# Computed substitution energy, distance to the site's neighbours and change in volume per atom of point defects in crystals that contain molybdenum

Calculations with PBE in the unnamed plane-wave code gave substitution energy, distance to the site's neighbours and change in volume per atom for 6 point defects in crystals that contain molybdenum. The table collects the results.

| crystal | crystal structure | defect | substitution energy (eV) | mean distance to neighbours (Å) | change in volume (%) |
|---|---|---|---|---|---|
| WMoSi2Ge2 | Cmmm | Al-doped, cell of 36 atoms | -0.63 | 2.6836 | -0.1 |
| WMoSi4 | P2 | Nb-doped, cell of 36 atoms | -0.92 | 2.6493 | 0.6 |
| LaMo6S8 | R-3 | Cl-doped, cell of 30 atoms | 0.29 | 2.5915 | 1.2 |
| TaWMoP3 | P3m1 | As-doped, cell of 24 atoms | 1.02 | 2.5669 | 1.0 |
| AlWMo2N4 | Cm | S-doped, cell of 24 atoms | -1.15 | 2.4192 | -1.0 |
| TaW2Mo2N5 | P-6m2 | V-doped, cell of 40 atoms | -2.57 | 2.1595 | -0.8 |

Where the change in volume per atom is larger, the substitution energy is usually higher too. The tendency fails for Nb-doped WMoSi4 and Al-doped WMoSi2Ge2. The change in volume per atom is 0.6 % for Nb-doped WMoSi4 and -0.1 % for Al-doped WMoSi2Ge2. The substitution energy is -0.92 eV for Nb-doped WMoSi4 and -0.63 eV for Al-doped WMoSi2Ge2, so that of Nb-doped WMoSi4 is lower.

Each defect is neutral. Atoms added or removed are taken from or given to the pure elements.